The table lists volume per atom, minimum direct gap and density for 7 crystals of space group P-4m2. We compute every value with revPBE, running SIESTA 5.4.2.

| crystal | volume per atom (Å³) | minimum direct gap (eV) | density (g/cm³) |
|---|---|---|---|
| InBP2 | 18.601 | 0.539 | 4.19 |
| GaBP2 | 16.363 | 0.871 | 3.61 |
| HfTiN2F2 | 11.099 | 2.360 | 7.29 |
| LaNbO4 | 13.133 | 1.971 | 6.23 |
| GaAlP2 | 21.410 | 1.824 | 3.08 |
| HfSnO4 | 12.038 | 1.542 | 8.30 |
| AlBP2 | 16.328 | 0.902 | 2.54 |

If we compare any two crystals, the one with the higher density most often has the smaller volume per atom. One exception shows up with InBP2 and AlBP2: InBP2 has the higher density (4.19 g/cm³ against 2.54 g/cm³), and still its volume per atom is larger, 18.601 Å³ against 16.328 Å³. Heavier atoms explain it. InBP2 averages 46.89 u per atom and AlBP2 averages 24.93 u. With density equal to mean atomic mass over volume per atom, that is enough to make InBP2 denser, even though its atoms have more room. We get a mean volume per atom of 18.175 Å³ for the 4 crystals that contain phosphorus and 12.090 Å³ for all the others. In the series AlBP2 16.328 Å³, GaBP2 16.363 Å³, InBP2 18.601 Å³, one element moves down its group, and the volume per atom climbs at every step. If we scan the volume per atom column, GaAlP2 comes out on top and HfTiN2F2 ends up at the bottom.